## Band gaps of crystals of space group P-4m2

For 8 crystals of space group P-4m2, the table gives band gaps. The values come from r2SCAN calculations run in GPAW 26.7.0. Geometries come from a prior relaxation with PBEsol. The column of mean atomic mass is taken from the formulas alone.

```
crystal      band gap (eV)  mean atomic mass (u)
ScAlN2                2.62                    25
ScInN2                1.65                    47
ScGaN2                2.43                    36
GaInN2                0.70                    53
Ga2SbP                0.53                    73
YTaS4                 0.00                    66
In3CuAs2Se2           0.00                    89
GaSbAs2               0.00                    85
```

On the whole, band gap runs against mean atomic mass: where the mean atomic mass is higher, the band gap tends to be smaller. The trend does not hold for Ga2SbP and YTaS4. Although the mean atomic mass of Ga2SbP is higher (73 u versus 66 u), its band gap is larger (0.53 eV versus 0.00 eV). In ScAlN2 2.62 eV, ScGaN2 2.43 eV, ScInN2 1.65 eV, only one element changes, going down a group, and the band gap decreases every time. The 3 crystals that contain scandium have a mean band gap of 2.23 eV, the others one of 0.25 eV.